**Calculated formation energy, minimum optical phonon frequency and maximum zone-centre phonon frequency without LO shift for crystals that contain palladium**

The table below gives the formation energy, minimum optical phonon frequency and maximum zone-centre phonon frequency without LO shift of 14 crystals that contain palladium, calculated with MACE-MPA-0 in MACE 0.3.16.

```
crystal       structure  formation energy (eV/atom)  min. optical phonon at Γ (cm⁻¹)  max. phonon at Γ, no LO shift (cm⁻¹)
Cu3Pd        Cu3Au type                       −0.11                           138.15                                 226.2
MnFeNi3Pd3         Amm2                       −0.10                            98.03                                 235.4
Fe2CoPd            Amm2                        0.02                            97.53                                 211.7
PdPtSi             P3m1                       −0.63                            92.09                                 322.6
FeCo2Pd          P2_1/m                        0.06                            90.02                                 222.2
TiNiPd2Si4           Pm                       −0.47                            81.11                                 342.1
Co2PdRuSi8         Pmmm                       −0.38                            74.13                                 360.4
MnFePdPt           Cmmm                       −0.14                            73.13                                 234.9
NiPd2PtSi4           Pm                       −0.56                            68.78                                 373.8
ZnNi2PdSb4         P2/m                       −0.24                            56.45                                 218.9
Co2Ni2PdPt3        P4mm                       −0.06                            55.73                                 220.4
Ni2Pd2Rh3           R3m                        0.05                            54.61                                 239.8
Pd4SiGe3           I4mm                       −0.40                            32.35                                 285.3
ZrPdSi2Ge2           C2                       −0.22                           −69.98                                 240.8
```

Of the crystals listed, FeCo2Pd has the highest formation energy, at 0.06 eV/atom, and PdPtSi the lowest formation energy, at −0.63 eV/atom. The formation energy and the maximum zone-centre phonon frequency without LO shift broadly move in opposite directions: entries whose formation energy is higher mostly have a maximum zone-centre phonon frequency without LO shift that is lower. An exception is Ni2Pd2Rh3 compared with ZnNi2PdSb4: although the formation energy of Ni2Pd2Rh3 is higher (0.05 eV/atom against −0.24 eV/atom), its maximum zone-centre phonon frequency without LO shift is higher (239.8 cm⁻¹ against 218.9 cm⁻¹). A mean formation energy of −0.44 eV/atom is found for the 6 crystals that contain silicon, and one of −0.07 eV/atom for those that do not.

A negative value in the table below should be read as an imaginary frequency, and it shows that the structure is not stable as it stands.